The entries in the table are the minimum direct gaps of 9 crystals that contain oxygen, computed with revTPSS in VASP. Before these calculations, the structures were relaxed with a different method, PBEsol. No calculation enters the mean atomic mass. It follows from the formula of each crystal.

\begin{tabular}{lrrr}
\hline
crystal & structure & minimum direct gap (eV) & mean atomic mass (u) \\
\hline
Hg3PIO4 & P2\_13 & 1.93 & 92 \\
SiGe2SnO8 & Pm & 1.93 & 35 \\
K2TaNbO6 & P4/mmm & 2.01 & 45 \\
Ba2HfTiO6 & P4/mmm & 2.53 & 60 \\
Li2NbSbO6 & R3 & 3.33 & 32 \\
Al3InO6 & R3 & 3.89 & 29 \\
ZrHf3O8 & I-42m & 4.54 & 63 \\
SiGeO4 & C222\_1 & 4.63 & 27 \\
Li8ZrO6 & R-3 & 5.34 & 16 \\
\hline
\end{tabular}

- Although the minimum direct gap is almost equal for ZrHf3O8 (4.54 eV) and SiGeO4 (4.63 eV), the mean atomic mass differs markedly, 63 u against 27 u.
- There is a general tendency in the table for the mean atomic mass to be lower when the minimum direct gap is larger.
- The trend does not hold for ZrHf3O8 and SiGe2SnO8. With 4.54 eV, ZrHf3O8 has the larger minimum direct gap (against 1.93 eV for SiGe2SnO8), but its mean atomic mass is higher: 63 u against 35 u.